The electron affinity and ionisation energy of films that contain arsenic

The table covers 12 films that contain arsenic. Its columns give the electron affinity and ionisation energy, as calculated with HSE06@PBE in GPAW. The calculations used structures relaxed beforehand with PBEsol.

```
crystal	crystal structure	film	electron affinity (eV)	ionisation energy (eV)
Ba2CdAs2(100)	Cmc2_1	4.6 Å	1.417	3.0
Al3In2AsP4(100)	Imm2	6.0 Å	4.726	5.9
Ga5Sb4As(100)	I-4	19.0 Å	3.899	5.0
Ca3AsN(001)	Pnma	6.6 Å	1.494	2.6
Al5As4P(100)	I-4	17.8 Å	4.190	5.0
GaIn2AsP2(010)	Imm2	18.4 Å	3.870	5.3
MgAs2O6(100)	P4_2/mnm	4.5 Å	5.458	9.7
Al2Ga2AsP2Cl3(100)	–	10 Å, As at the surface	3.731	5.8
Ga3SbAs2(010)	Imm2	18.5 Å	3.736	4.8
Al5As2P3(110)	–	10 Å, As at the surface	4.425	5.9
Al3SbAs2(100)	Imm2	4.1 Å	3.385	5.8
Al2InAsP2(010)	Imm2	12.0 Å	4.201	5.6
```

The smallest electron affinity is found for Ba2CdAs2(100), with 1.417 eV. The largest is found for MgAs2O6(100), with 5.458 eV. The table shows a tendency. The larger the electron affinity, the higher the ionisation energy, in most cases. Ga5Sb4As(100) goes against this tendency when set beside Al3SbAs2(100). Its electron affinity is larger (3.899 eV against 3.385 eV). Its ionisation energy is lower (5.0 eV against 5.8 eV).